All values in this table were calculated with SevenNet-l3i5, using SevenNet. It covers the transverse speed of sound, elastic constant C44, formation energy and volume per atom of 13 crystals that contain strontium.

```
crystal                    transverse speed of sound (km/s)  C44 (GPa)  formation energy (eV/atom)  volume per atom (Å³)
SrZrO3 (cubic perovskite)                              4.11         68                      −3.190                 14.79
Sr3HfTi2O9 (P-3m1)                                     4.03        101                      −3.211                 12.89
BaSr2HfTi2O9 (P-3m1)                                   3.92         97                      −3.196                 13.16
Sr2AlBiO6 (P4/mmm)                                     3.67         76                      −2.163                 13.47
Ba2SrHf3O9 (P-3m1)                                     3.51        106                      −3.375                 14.63
BaSrNb2O6 (P4/mmm)                                     3.49         53                      −2.764                 14.02
Ba2SrNb3O9 (P-3m1)                                     3.48         91                      −2.762                 14.13
Sr2HfNbO6 (P4/mmm)                                     3.36         51                      −3.025                 13.96
Sr2GePbO6 (Fm-3m)                                      3.15         59                      −1.903                 13.54
SrCa2As2 (P-3m1)                                       2.30         26                      −1.169                 31.17
SrHfCu10 (P6/mmm)                                      2.07         36                      −0.028                 14.83
SrAl2GaAs (P3m1)                                       1.92         16                      −0.445                 24.07
BaSrIN (R3m)                                           1.84         15                      −1.122                 30.29
```

The highest formation energy in the table belonged to SrHfCu10, at −0.028 eV/atom, and the lowest to Ba2SrHf3O9, at −3.375 eV/atom. As a rule, where the formation energy was higher, the transverse speed of sound was lower. The trend did not hold for SrZrO3 compared with Ba2SrHf3O9. Although SrZrO3 had the higher formation energy (−3.190 eV/atom versus −3.375 eV/atom), its transverse speed of sound (4.11 km/s) was higher than that of Ba2SrHf3O9 (3.51 km/s). A mean formation energy of −2.843 eV/atom was found for the 9 crystals that contain oxygen, compared with −0.691 eV/atom for the remainder.